Each row of the table is one of 7 crystals of space group I4mm that contain nickel, and the columns give the density of states near the Fermi level and maximum atomic spin moment. These numbers were not measured but calculated, with r2SCAN in the unnamed code. These calculations did not relax the structures themselves. The structures had already been relaxed with PBE.

| crystal | DOS within 0.2 eV of the Fermi level (states/eV per atom) | max. spin moment of an atom (μB) |
|---|---|---|
| Co3Ni2W2 | 0.928 | 2.0 |
| Co3Ni2Pd2 | 0.925 | 2.1 |
| Mn2Co3Ni2 | 0.875 | 2.9 |
| Co3Ni2Cu2 | 0.799 | 2.0 |
| Fe2Co3Ni2 | 0.786 | 2.9 |
| FeCoNi | 0.766 | 3.0 |
| MnFeNi | 0.556 | 3.3 |

It is instructive to compare Co3Ni2Cu2 with Fe2Co3Ni2. Their density of states near the Fermi level is almost the same (0.799 states/eV per atom and 0.786 states/eV per atom), yet the maximum atomic spin moment is 2.0 μB for Co3Ni2Cu2 and 2.9 μB for Fe2Co3Ni2. There is a tendency in the table: where the density of states near the Fermi level is higher, the maximum atomic spin moment is usually smaller. It is a tendency, not a strict law, so some crystals may not follow it. Co3Ni2Pd2 does not follow this pattern. Its density of states near the Fermi level of 0.925 states/eV per atom is higher than the 0.799 states/eV per atom of Co3Ni2Cu2, yet its maximum atomic spin moment, 2.1 μB, is larger than that of Co3Ni2Cu2 (2.0 μB).